Density and shortest interatomic distance of crystals of space group C2/m

The table below covers 7 crystals of space group C2/m. The density and shortest interatomic distance in it were calculated with PBEsol, using the unnamed plane-wave code. You get the mean atomic mass straight from the formula, so it isn't a calculated result.

| crystal | density (g/cm³) | shortest distance (Å) | mean atomic mass (u) |
|---|---|---|---|
| VO2 | 4.16 | 1.70 | 27.65 |
| TiO | 5.08 | 1.97 | 31.93 |
| SiAs | 3.83 | 2.33 | 51.50 |
| CoGe | 8.52 | 2.35 | 65.78 |
| GeAs | 5.45 | 2.45 | 73.78 |
| NbSb2 | 8.40 | 2.79 | 112.14 |
| Bi | 10.72 | 3.22 | 208.98 |

If you sort by density, you'll see that the mean atomic mass mostly goes up along with it, so a higher density tends to come with a higher mean atomic mass. Against the trend, VO2 has a higher density than SiAs, 4.16 g/cm³ against 3.83 g/cm³, and a mean atomic mass that is lower, 27.65 u against 51.50 u. The density of SiAs is lower than that of VO2, even with heavier atoms. That comes down entirely to space: the volume per atom is 22.3 Å³ for SiAs and 11.0 Å³ for VO2. The density spans from 3.83 g/cm³ for SiAs up to 10.72 g/cm³ for Bi.